**Table of density and volume per atom for crystals that contain gallium**

Below you find the density and volume per atom for 13 crystals that contain gallium. The numbers are calculated values. We used PBEsol in VASP. The mean atomic mass is listed for comparison. It is worked out from the formula alone.

```
crystal	structure	mean atomic mass (u)	density (g/cm³)	volume per atom (Å³)
Al2GaN3	Pmmn	27.6	5.3	8.662
Ga2InBN4	Pm	40.1	6.2	10.815
YScGa2N4	R3m	41.2	6.2	11.076
Mg2Sc3GaO8	R-3m	27.2	3.9	11.530
AlGaCo2Cu2Ru2	P4mm	68.0	9.3	12.094
Al2GaAs2N5	R3m	34.4	4.4	12.904
Ga3AsN2	Cmc2_1	52.0	6.0	14.323
Zn3Ga2Ag3	Amm2	82.4	8.8	15.534
Ga2In2AsN3	P3m1	60.8	6.3	15.994
Cs2NaGaF6	Fm-3m	47.3	4.8	16.200
Ga5InAs3P3	Pm	65.1	4.9	22.205
GaIn4As4N	Imm2	84.3	5.8	24.020
Ga3In3Sb2P4	P3m1	76.8	5.0	25.527
```

Ga3In3Sb2P4 has the largest volume per atom in the table, at 25.527 Å³. Al2GaN3 has the smallest volume per atom, at 8.662 Å³. Compare the volume per atom with the mean atomic mass. On the whole, a larger volume per atom comes with a higher mean atomic mass. The tendency does not always hold. For Cs2NaGaF6 the volume per atom is 16.200 Å³, for AlGaCo2Cu2Ru2 it is 12.094 Å³. The mean atomic mass of Cs2NaGaF6 is 47.3 u, which is lower than the 68.0 u of AlGaCo2Cu2Ru2. Ga5InAs3P3 and Zn3Ga2Ag3 are another exception. Ga5InAs3P3 has the larger volume per atom (22.205 Å³ against 15.534 Å³). Yet its mean atomic mass is lower: 65.1 u against 82.4 u. The mean volume per atom is 19.712 Å³ for the 5 crystals that contain indium. It is 12.790 Å³ for all the others.